**Table of density and density of states near the Fermi level: crystals of two elements**

Calculations with r2SCAN in the unnamed code give the density and density of states near the Fermi level of the 8 crystals of two elements collected in the table. The mean atomic mass is not a result of the calculations. It follows directly from the chemical formula.

```
crystal  structure  mean atomic mass (u)  density (g/cm³)  DOS within 0.2 eV of the Fermi level (states/eV per atom)
NiH      rock salt                 29.85             7.96                                                       0.38
ZnAl        P4/mmm                 46.18             4.86                                                       0.37
YSi2        P6/mmm                 48.36             4.20                                                       0.57
ZrRh     CsCl type                 97.07             9.14                                                       0.88
RuMo          R-3m                 98.51            11.22                                                       0.96
TlP      CsCl type                117.68             8.72                                                       0.63
LuTe2       P4/nmm                143.39             8.44                                                       0.15
Pt2Sn3    P6_3/mmc                149.26            11.48                                                       0.31
```

There is no obvious connection here between mean atomic mass and density of states near the Fermi level. The density of states near the Fermi level ranges from 0.15 states/eV per atom for LuTe2 to 0.96 states/eV per atom for RuMo.